The values below are effective hole mass and effective electron mass of 16 crystals of three elements, computed with SCAN as implemented in VASP 6.6.1.

```
crystal,hole mass (mₑ),electron mass (mₑ)
SrWO4 (I4_1/a),2.5,3.02
Nb2MoO8 (Cmm2),2.4,1.40
K2TeO3 (P-3),2.2,1.14
ZrHfO4 (R-3m),0.7,0.93
KPbBr3 (Pnma),1.8,0.66
RbPbBr3 (Pnma),1.5,0.62
CaCo2S4 (spinel),4.4,0.61
Sr3Hf2O7 (I4/mmm),1.4,0.50
CaMg2S3 (P-3m1),0.6,0.49
MgBeC4 (Cmmm),1.5,0.41
Sr4TeS3 (Pm-3m),0.5,0.39
RbBiO2 (R-3m),1.8,0.34
MgCd2S3 (Imm2),0.5,0.21
Ga2AsP (Pmn2_1),0.2,0.17
Al3InSb4 (P-4m2),0.2,0.15
In5BN6 (P31m),0.2,0.06
```

The effective electron mass generally follows the effective hole mass: a larger effective hole mass mostly comes with a larger effective electron mass. RbBiO2 has a larger effective hole mass than ZrHfO4 (1.8 mₑ against 0.7 mₑ), yet its effective electron mass is smaller: 0.34 mₑ against 0.93 mₑ. CaCo2S4 and K2TeO3 also break the tendency: CaCo2S4 has the larger effective hole mass, 4.4 mₑ compared with 2.2 mₑ, while its effective electron mass of 0.61 mₑ is smaller than the 1.14 mₑ of K2TeO3.